This table lists 11 crystals of space group Cm. For each one it gives the lattice parameter c and effective electron mass. All values were calculated with SCAN in VASP.

<table>
<tr><th>crystal</th><th>c (Å)</th><th>electron mass (mₑ)</th></tr>
<tr><td>Sc3Al2GaN6</td><td>7.69</td><td>0.79</td></tr>
<tr><td>ScAl2InO6</td><td>6.42</td><td>0.47</td></tr>
<tr><td>Al3BN4</td><td>5.16</td><td>0.44</td></tr>
<tr><td>ScAl3N4</td><td>5.59</td><td>0.33</td></tr>
<tr><td>ScAlIn2O6</td><td>6.74</td><td>0.32</td></tr>
<tr><td>AlInO3</td><td>5.89</td><td>0.29</td></tr>
<tr><td>GaAl3N4</td><td>5.40</td><td>0.28</td></tr>
<tr><td>ScIn3O6</td><td>6.85</td><td>0.27</td></tr>
<tr><td>ZnCdSn2O6</td><td>6.74</td><td>0.21</td></tr>
<tr><td>YAl3In4N8</td><td>5.98</td><td>0.18</td></tr>
<tr><td>Al6Sb3As2P</td><td>7.23</td><td>0.14</td></tr>
</table>

The effective electron mass runs from 0.14 mₑ for Al6Sb3As2P up to 0.79 mₑ for Sc3Al2GaN6. Sort by the lattice parameter c and look at the effective electron mass. It jumps around. No clear relation.